Calculated density of states near the Fermi level and defect formation energy for copper interstitials in crystals that contain carbon

We calculated density of states near the Fermi level and defect formation energy for 10 copper interstitials in crystals that contain carbon with PBEsol in GPAW 26.7.0, and the results are collected in the table below.

| crystal | crystal structure | defect | DOS within 0.4 eV of the Fermi level (states/eV per atom) | defect formation energy (eV) |
|---|---|---|---|---|
| Si5Ge5SnC | Pm | Cu interstitial, cell of 25 atoms | 0.15 | 0.211 |
| Si3Ge2C | P3m1 | Cu interstitial, cell of 25 atoms | 0.18 | 0.768 |
| Si3GeSnC3 | P3m1 | Cu interstitial, cell of 33 atoms | 0.15 | 1.012 |
| WSiC2 | P6_3mc | Cu interstitial, cell of 33 atoms | 0.37 | 1.246 |
| Si2GeC | P3m1 | Cu interstitial, cell of 33 atoms | 0.17 | 1.675 |
| Ge3C | P6_3mc | Cu interstitial, cell of 33 atoms | 0.21 | 1.793 |
| Si2GeSnC2 | P3m1 | Cu interstitial, cell of 25 atoms | 0.17 | 2.182 |
| Si4GeC3 | Amm2 | Cu interstitial, cell of 33 atoms | 0.16 | 2.401 |
| Si5GeC4 | Cm | Cu interstitial, cell of 31 atoms | 0.09 | 3.202 |
| Ge2PbC3 | P3m1 | Cu interstitial, cell of 25 atoms | 0.22 | 3.449 |

For defect formation energy, the range runs from 0.211 eV for the Cu interstitial in Si5Ge5SnC up to 3.449 eV for the Cu interstitial in Ge2PbC3. Knowing the defect formation energy of a crystal here tells you little about its density of states near the Fermi level. All defects here are neutral. Energies refer to atoms exchanged with the pure elements.